# Table of minimum direct gaps for crystals that contain aluminium

The table lists the minimum direct gaps of 8 crystals that contain aluminium, calculated with PBE in Quantum ESPRESSO 7.5. The geometries used here come from an earlier relaxation with PBEsol. The column for mean atomic mass reflects only the formula of each crystal, not any calculated property.

```
crystal    structure  mean atomic mass (u)  minimum direct gap (eV)
AlIn2SbP2       Imm2                  73.4                     0.34
AlIn2N3         Imm2                  49.8                     0.56
Al5GaSb6        Pmm2                  77.9                     1.08
Al2In3P5       I-4m2                  55.3                     1.31
AlGaCu2O4      P-3m1                  36.0                     2.20
ScAlO3        I4/mcm                  24.0                     2.78
Al2O3            R3m                  20.4                     4.20
AlBN2           P3m1                  16.5                     5.06
```

The minimum direct gap is largest for AlBN2, with 5.06 eV, and smallest for AlIn2SbP2, with 0.34 eV. Where the mean atomic mass is higher, the minimum direct gap is usually smaller. One departure from the trend concerns Al5GaSb6 and AlIn2SbP2. The mean atomic mass is 77.9 u for Al5GaSb6 and 73.4 u for AlIn2SbP2, while the minimum direct gap is 1.08 eV and 0.34 eV respectively, so the minimum direct gap of Al5GaSb6 is larger. A mean minimum direct gap of 0.74 eV applies to the 3 crystals that contain indium, while the rest average 3.06 eV.